### Table of lattice parameter a and lattice parameter b for crystals of space group P2/m that contain nitrogen

For 10 crystals of space group P2/m that contain nitrogen, the lattice parameter a and lattice parameter b given here come from LDA calculations run in SIESTA.

| crystal | a (Å) | b (Å) |
|---|---|---|
| NaScZn4N4 | 5.66 | 3.325 |
| Sc2AlInN4 | 5.31 | 3.137 |
| Y2GaInN4 | 5.51 | 3.344 |
| BaSrBrN | 6.84 | 3.942 |
| Y2ScInN4 | 5.71 | 3.327 |
| HfTi7N8 | 5.18 | 2.988 |
| HfNb7N8 | 5.38 | 3.089 |
| Al2GaInN4 | 5.19 | 2.994 |
| VMo3N4 | 4.84 | 2.795 |
| YAl2InN4 | 5.32 | 3.130 |

The lattice parameters b span 2.795 Å (VMo3N4) to 3.942 Å (BaSrBrN). The lattice parameter a tends to follow the lattice parameter b: a larger lattice parameter b usually comes with a larger lattice parameter a. Compare Sc2AlInN4 with HfNb7N8: the lattice parameter b is 3.137 Å against 3.089 Å, while the lattice parameter a is 5.31 Å against 5.38 Å, so the lattice parameter a of Sc2AlInN4 is smaller despite its larger lattice parameter b.